**Lattice parameter c, lattice parameter b, maximum zone-centre phonon frequency without LO shift and minimum optical phonon frequency across a set of crystals of space group Amm2 that contain fluorine**

Here we look at 6 crystals of space group Amm2 that contain fluorine. For each one, the table gives the lattice parameter c, lattice parameter b, maximum zone-centre phonon frequency without LO shift and minimum optical phonon frequency, calculated with SevenNet-0 using SevenNet.

| crystal | c (Å) | b (Å) | max. phonon at Γ, no LO shift (cm⁻¹) | min. optical phonon at Γ (cm⁻¹) |
|---|---|---|---|---|
| Sr3MgHF7 | 11.311 | 7.79 | 1098 | -123.0 |
| BaSr3HF7 | 11.955 | 8.42 | 817 | 66.5 |
| NbS2F | 10.161 | 9.49 | 571 | -161.5 |
| NbSe2F | 10.698 | 10.00 | 546 | -48.7 |
| Sr3CaHF7 | 11.577 | 8.15 | 841 | 82.7 |
| Sr3ZnHF7 | 11.734 | 8.18 | 904 | -172.8 |

Among these crystals, the maximum zone-centre phonon frequency without LO shift is highest for Sr3MgHF7, where it reaches 1098 cm⁻¹. It is lowest for NbSe2F, at 546 cm⁻¹. There is a tendency in the table: where the maximum zone-centre phonon frequency without LO shift is higher, the lattice parameter b is usually smaller. It is a tendency, not a strict law, so some crystals may not follow it. We can see an exception when we compare Sr3ZnHF7 with Sr3CaHF7. Sr3ZnHF7 has the higher maximum zone-centre phonon frequency without LO shift (904 cm⁻¹ against 841 cm⁻¹), and yet its lattice parameter b of 8.18 Å is larger than the 8.15 Å of Sr3CaHF7. A negative value in this phonon table should not be read as a real frequency below zero. It marks an imaginary frequency, which shows that the structure is not stable in this form.